**Computed volume per atom and density of states near the Fermi level of crystals of space group P-6m2 that contain iridium**

Calculations with PBEsol in the unnamed code gave the volume per atom and density of states near the Fermi level of 19 crystals of space group P-6m2 that contain iridium, which are listed in the table.

| crystal | volume per atom (Å³) | DOS within 0.2 eV of the Fermi level (states/eV per atom) |
|---|---|---|
| Pt3Ir | 14.88 | 1.75 |
| Ir3Ru3W2 | 14.05 | 0.50 |
| IrRu5 | 13.44 | 0.81 |
| CuIr3 | 13.58 | 1.09 |
| Ir3Mo | 14.29 | 0.84 |
| IrRu3 | 13.50 | 0.75 |
| Cu6RhIr | 12.05 | 0.90 |
| Mn2CoIrGe2 | 12.84 | 0.71 |
| Ir4SiGe | 13.87 | 0.49 |
| Ir9Mo | 14.19 | 1.06 |
| Cu6PtIr3 | 12.86 | 0.94 |
| PtIr3 | 14.37 | 1.35 |
| IrMo3 | 15.08 | 0.94 |
| RhIr3 | 13.97 | 1.29 |
| Ag3Ir | 15.80 | 0.68 |
| Ag6RhIr | 15.90 | 0.88 |
| Al6RhIr | 14.24 | 0.27 |
| Pd2Ir2SiGe | 13.93 | 0.50 |
| Pt6RhIr | 14.80 | 1.84 |

Of all entries, Ag6RhIr had the largest volume per atom, at 15.90 Å³, and Cu6RhIr the smallest, at 12.05 Å³. Across these crystals, the density of states near the Fermi level and the volume per atom varied without any clear relation to each other.